## Poisson's ratio, density, lattice parameter a and bulk modulus of crystals of the Cu3Au type that contain platinum

Calculations with MACE-MPA-0 in MACE gave the Poisson's ratio, density, lattice parameter a and bulk modulus of 15 crystals of the Cu3Au type that contain platinum. The table below shows the results.

```
crystal	Poisson's ratio	density (g/cm³)	a (Å)	bulk modulus (GPa)
Au3Pt	0.41	18.74	4.11	159
LiPt3	0.30	17.08	3.86	172
Pd3Pt	0.36	13.85	3.95	175
ZnPt3	0.35	17.84	3.93	201
Pt3Sn	0.39	17.49	4.06	205
AuPt3	0.39	20.14	4.01	209
Ni3Pt	0.31	12.62	3.66	213
Co3Pt	0.27	12.59	3.66	216
PdPt3	0.38	18.48	3.96	227
NbPt3	0.35	17.62	4.00	232
NiPt3	0.36	18.28	3.88	240
TaPt3	0.37	20.05	3.99	243
VPt3	0.30	17.48	3.92	256
PtMo3	0.37	12.80	3.97	276
PtRu3	0.26	14.55	3.85	322
```

Most crystals with a higher density also show a larger lattice parameter a. Compare NiPt3 and PtMo3. The density is 18.28 g/cm³ for NiPt3 and 12.80 g/cm³ for PtMo3. The lattice parameter a is 3.88 Å for NiPt3 and 3.97 Å for PtMo3. So NiPt3 has the higher density but the smaller lattice parameter a. The comparison of PdPt3 with Pt3Sn also runs against the tendency. The density of PdPt3 is 18.48 g/cm³, and that of Pt3Sn is 17.49 g/cm³. The lattice parameter a of PdPt3, however, is smaller, at 3.96 Å compared with 4.06 Å.